The table lists maximum shift of a host atom and maximum gap near the Fermi level for 12 point defects in crystals that contain iodine, calculated with PBEsol in GPAW.

```
crystal	crystal structure	defect	max. shift of a host atom (Å)	max. gap near the Fermi level (eV)
Cs2IBr	I4/mmm	I-on-Br antisite, −0.8% biaxial strain in the (001) plane, cell of 32 atoms	0.05	4.06
BaIF	P4/nmm	I vacancy, cell of 23 atoms	0.08	3.11
CsTlICl	P4mm	Cs vacancy, cell of 31 atoms	0.24	2.36
KICl2	P2_1/c	Cl-on-I antisite (3-fold site), cell of 32 atoms	0.28	2.10
BaI2	P-62m	I interstitial, cell of 28 atoms	2.48	2.07
NaI	rock salt	I interstitial, cell of 33 atoms	1.44	2.03
MgScSe2I	I-4m2	I vacancy, cell of 24 atoms	0.22	1.69
Ca2IN	R-3m	I vacancy, cell of 27 atoms	0.06	1.54
Na3Li3I2Cl4	P2/m	Cl vacancy (site 1 of 2), cell of 23 atoms	0.16	1.49
Cu4I3Cl	P-43m	Cu vacancy, cell of 31 atoms	0.16	1.09
Cs2SnI5Br	I4mm	Sn interstitial, cell of 37 atoms	0.80	0.66
FePI	Pmn2_1	Cu interstitial, cell of 25 atoms	0.25	0.30
```

In this set, the maximum gap near the Fermi level does not follow the maximum shift of a host atom in any clear way. The maximum gap near the Fermi level is largest for the I-on-Br antisite in Cs2IBr and smallest for the Cu interstitial in FePI, at 4.06 eV and 0.30 eV.